### Calculated shear modulus and entropy at 298 K of crystals that contain tin

We begin with a table of 10 crystals that contain tin and their shear modulus and entropy at 298 K. The values come from calculations with PBEsol, carried out in VASP 6.6.1. The mean atomic mass in the table is not a result of the calculations. It follows directly from the formula.

```
crystal        structure  mean atomic mass (u)  shear modulus (GPa)  entropy at 298 K (J/(K·mol of atoms))
TiNiSn      half-Heusler                 75.09                   74                                  28.73
Si3Sn                R3m                 50.74                   45                                  25.31
ZrTiNi2Sn2         P-4m2                 82.32                   76                                  30.06
Na2AuSn            F-43m                 90.41                   17                                  44.37
Ba2TiSnO6          Fm-3m                 53.72                  103                                  22.79
SnSO               P2_13                 55.59                   19                                  25.87
SnO2                Pa-3                 50.24                  105                                  18.61
K2HgSnTe4          I-42m                113.49                   10                                  49.82
LiAgPtSn           F-43m                107.15                   20                                  40.09
ZrNi2Sn          Heusler                 81.83                   53                                  38.60
```

Of all the crystals listed, SnO2 has the highest shear modulus, at 105 GPa. The lowest shear modulus belongs to K2HgSnTe4, at 10 GPa. If we compare the entropy at 298 K with the shear modulus, we see a general tendency for a higher entropy at 298 K to come with a lower shear modulus. ZrTiNi2Sn2 and Si3Sn are one example that goes against this tendency. ZrTiNi2Sn2 has the higher entropy at 298 K (30.06 J/(K·mol of atoms) against 25.31 J/(K·mol of atoms)), but its shear modulus is higher: 76 GPa against 45 GPa. The mean shear modulus is 84 GPa for the 3 crystals that contain titanium, and 38 GPa for those that do not.